### The net spin moments per atom of crystals that contain copper

Below you will find 10 crystals that contain copper. Their net spin moments per atom were calculated with r2SCAN, and VASP was the program used. These calculations start from structures that had already been relaxed with PBE+U. The mean atomic mass in the table is not a calculated result. It follows directly from the chemical formula.

```
crystal,net moment per atom (μB),mean atomic mass (u)
CoCuW2O8 (C2/c),0.001,51.51
Sr2Ni2CuO5 (Cmmm),0.004,43.62
NbNiCuO4 (P4_122),0.285,39.88
MnFeCu2O4 (C2/c),1.124,37.73
Mn3CoCuO6 (R-3c),1.399,34.84
K2MnCuF6 (P4mm),0.000,31.07
K4FeCuF8 (P4/mmm),0.357,30.55
CaFeCuF6 (P-31c),0.000,30.38
FeCuSiO4 (Pnma),0.714,30.21
V4CuO11 (Cm),0.062,27.71
```

Even with almost the same mean atomic mass, 30.38 u for CaFeCuF6 and 30.21 u for FeCuSiO4, these two crystals differ clearly in net spin moment per atom, at 0.000 μB and 0.714 μB. It is worth checking whether mean atomic mass and net spin moment per atom are related. For these crystals, no clear link can be seen.